Entries: 8 crystals that contain aluminium. Columns: effective electron mass, formation energy and minimum direct gap, as calculated with r2SCAN in GPAW 26.7.0.

| crystal | structure | electron mass (mₑ) | formation energy (eV/atom) | minimum direct gap (eV) |
|---|---|---|---|---|
| AlIn2SbAs2 | I-4m2 | 0.044 | -0.38 | 0.5 |
| SrAl2B2Se7 | R32 | 0.790 | -0.75 | 2.3 |
| LuAl3O6 | R3 | 0.422 | -3.33 | 6.0 |
| Al2In4Sb3As3 | C2 | 0.048 | -0.35 | 0.6 |
| AlGa2P2N | I-4m2 | 0.198 | -0.42 | 1.1 |
| AlPS4 | I-4 | 0.857 | -0.70 | 3.0 |
| Al3InO6 | Pm | 0.383 | -2.64 | 2.7 |
| Mg3Sc2Al3InO12 | Cm | 0.437 | -3.12 | 4.5 |

In most cases a higher formation energy comes with a smaller minimum direct gap. Not every pair follows this. For Al2In4Sb3As3 the formation energy is -0.35 eV/atom, for AlIn2SbAs2 it is -0.38 eV/atom, yet the minimum direct gap of Al2In4Sb3As3, at 0.6 eV, is larger than the 0.5 eV of AlIn2SbAs2. Of all entries, Al2In4Sb3As3 has the highest formation energy at -0.35 eV/atom, while LuAl3O6 has the lowest at -3.33 eV/atom.

Some of these crystals exist only on paper, and the calculations do not tell which of them can be made.